## Computed mean nearest-neighbour distance and density of selected crystals that contain cobalt

The table below lists the mean nearest-neighbour distance and density of 11 crystals that contain cobalt, calculated with LDA in VASP 6.6.1.

```
crystal,mean nearest-neighbour distance (Å),density (g/cm³)
Fe2Co9Pt (P4/mmm),2.4247,11.0
Fe2Co3Ag3 (P4mm),2.4679,10.1
CoTe (NiAs type),2.5581,9.5
CoGe (P2_13),2.3448,9.4
Nb3Co3Si2Ge (P-6),2.4169,8.2
HfCo3Si4 (Pm),2.3282,8.1
Al3CoAu (P3m1),2.4459,7.6
VCo2MoP4 (P-6m2),2.2647,6.5
Co3NiSi8 (I4/mmm),2.2889,5.1
FeCoC2O6 (R-3),1.4418,4.5
ZrCoF6 (Fm-3m),1.9662,3.5
```

As the mean nearest-neighbour distance becomes larger, the density mostly becomes higher too, with some exceptions. Al3CoAu and CoGe go against this tendency. The mean nearest-neighbour distance is larger for Al3CoAu (2.4459 Å) than for CoGe (2.3448 Å), whereas the density of Al3CoAu, 7.6 g/cm³, is lower than that of CoGe, 9.4 g/cm³. With a mean nearest-neighbour distance of 2.4247 Å, Fe2Co9Pt is very close to Al3CoAu (2.4459 Å), but the density differs markedly between the two (11.0 g/cm³ against 7.6 g/cm³).

Bear in mind that volumes from LDA are typically a little too small, which makes the densities slightly too high.